# Distance to the site's neighbours and substitution energy of point defects in crystals that contain iridium

Calculated distance to the site's neighbours and substitution energy are given for 11 point defects in crystals that contain iridium. The calculations were done with PET-OMAD-S in UPET.

```
crystal     crystal structure                      defect  mean distance to neighbours (Å)  substitution energy (eV)
IrO2                 P4_2/mnm  Ga-doped, cell of 24 atoms                            1.970                      -2.4
LaIrGe3                  I4mm  As-doped, cell of 25 atoms                            2.397                      -0.2
LiBeCuIr                F-43m  Ag-doped, cell of 32 atoms                            2.441                       0.4
Li2GaIr                 F-43m  Si-doped, cell of 32 atoms                            2.494                      -0.7
NiPtIr2Si4                 Pm  Ru-doped, cell of 32 atoms                            2.593                       0.3
BaIr2P2                I4/mmm  Se-doped, cell of 25 atoms                            2.623                       1.0
LiGa2Ir               Heusler  Sn-doped, cell of 32 atoms                            2.683                       0.6
PdIr2                  I4/mmm  Ag-doped, cell of 27 atoms                            2.731                       1.1
IrSn2                fluorite  In-doped, cell of 24 atoms                            2.779                       0.2
Ti6AuIr                  Pm-3  Li-doped, cell of 32 atoms                            2.830                       2.9
ScIr2             cubic Laves  Mg-doped, cell of 24 atoms                            3.061                       1.5
```

A tendency is seen between distance to the site's neighbours and substitution energy. Where the distance to the site's neighbours is larger, the substitution energy is mostly higher too. One exception is In-doped IrSn2 compared with Se-doped BaIr2P2: In-doped IrSn2 has the larger distance to the site's neighbours of the two (2.779 Å against 2.623 Å), yet its substitution energy is lower (0.2 eV against 1.0 eV). Of all entries, the substitution energy of Li-doped Ti6AuIr is highest (2.9 eV). That of Ga-doped IrO2 is lowest (-2.4 eV).